### Crystals of space group P-3m1: elastic constant C12, elastic constant C33, Fermi velocity and elastic constant C13

Below are 9 crystals of space group P-3m1. Their elastic constant C12, elastic constant C33, Fermi velocity and elastic constant C13 were calculated with PBE. The program was the unnamed code.

| crystal | C12 (GPa) | C33 (GPa) | mean Fermi velocity (×10⁵ m/s) | C13 (GPa) |
|---|---|---|---|---|
| Ru2W | 253.96 | 501.0 | 3.67 | 149.5 |
| NbMoN2 | 213.66 | 758.5 | 5.87 | 186.7 |
| ZrTaN2 | 131.75 | 604.2 | 4.82 | 140.5 |
| AuRhSn2 | 93.42 | 204.2 | 7.79 | 69.1 |
| AuPtSn2 | 79.93 | 159.4 | 7.28 | 75.0 |
| CuAuSn2 | 67.20 | 141.3 | 11.18 | 51.8 |
| ZnNiSn2 | 57.66 | 133.2 | 8.44 | 43.1 |
| Mn2Pd | 54.78 | 212.3 | 2.92 | 37.7 |
| InAuSn2 | 36.90 | 39.0 | 9.05 | 33.2 |

Crystals with a higher Fermi velocity mostly have a lower elastic constant C33. The tendency does not hold for NbMoN2 and Mn2Pd. The Fermi velocity of NbMoN2 is 5.87 ×10⁵ m/s, that of Mn2Pd is 2.92 ×10⁵ m/s. The elastic constant C33 of NbMoN2 is 758.5 GPa, that of Mn2Pd is 212.3 GPa, so it is higher for NbMoN2. Group the crystals by whether they contain tin. There are 5 that do, with a mean Fermi velocity of 8.75 ×10⁵ m/s. The others have a mean Fermi velocity of 4.32 ×10⁵ m/s. The Fermi velocity ranges from 2.92 ×10⁵ m/s for Mn2Pd to 11.18 ×10⁵ m/s for CuAuSn2.